## Table of maximum atomic spin moment and degree of spin polarisation near the Fermi level for crystals of space group P4/mmm

For 9 crystals of space group P4/mmm I calculated the maximum atomic spin moment and degree of spin polarisation near the Fermi level with LAK, using VASP, and collected the results below. These runs start from structures that PBEsol had already relaxed. The mean atomic mass is simply taken from each formula and isn't part of the calculated results.

```
crystal	mean atomic mass (u)	max. spin moment of an atom (μB)	degree of spin polarisation (%)
Ni6PdPt	82	0.9	74.23
Na2HfVO4	42	2.3	70.22
CoNi6Pt	76	2.1	68.72
Ca2CoAg	62	1.7	64.67
MnCo3Pt2	104	3.1	46.60
Mn3Zn4Fe	60	3.6	40.83
MnFeNi6	58	3.6	25.08
LaMnGa2	83	3.8	16.90
GdIn5Rh	119	6.8	3.46
```

GdIn5Rh has the largest maximum atomic spin moment in the table at 6.8 μB, and Ni6PdPt the smallest at 0.9 μB. There is a rough inverse trend. A higher degree of spin polarisation near the Fermi level usually comes with a smaller maximum atomic spin moment.

This does not hold for Na2HfVO4 and Ca2CoAg, though: the degree of spin polarisation near the Fermi level of Na2HfVO4 is higher (70.22 % compared with 64.67 %), yet its maximum atomic spin moment is larger than that of Ca2CoAg (2.3 μB compared with 1.7 μB). Mean maximum atomic spin moment: 2.0 μB for the 3 crystals that contain platinum, 3.6 μB for all others.